Calculated shear modulus and Debye temperature for crystals that contain gallium

Below are the shear modulus and Debye temperature of 12 crystals that contain gallium, each calculated with PBEsol using GPAW.

```
crystal	shear modulus (GPa)	elastic Debye temperature (K)
GaB3As4 (Pmm2)	90.05	540
Al3GaFe2 (C2)	88.63	559
Ga4SeC2S (I-4)	60.18	443
Al2GaAs3 (Cm)	40.02	360
Ga4Si2SeS (I-4)	34.39	340
AlGa2Sb3 (I-4m2)	30.57	264
GaCuSe2 (I-42d)	29.96	277
GaIn2Sb3 (Imm2)	23.66	212
LiGa2 (P6/mmm)	20.08	266
GaCuHg2Te4 (I-4)	19.04	175
Li2Ga2TeSe3 (C2)	15.40	215
GaAsS4 (I-4)	13.50	236
```

As a rule, the Debye temperature is higher where the shear modulus is higher, with some exceptions. I note an exception in GaIn2Sb3 and GaAsS4. The shear modulus is 23.66 GPa for GaIn2Sb3 and 13.50 GPa for GaAsS4, and the Debye temperature is 212 K and 236 K, so the Debye temperature of GaIn2Sb3 is lower. The Debye temperature is highest for Al3GaFe2 and lowest for GaCuHg2Te4, at 559 K and 175 K respectively.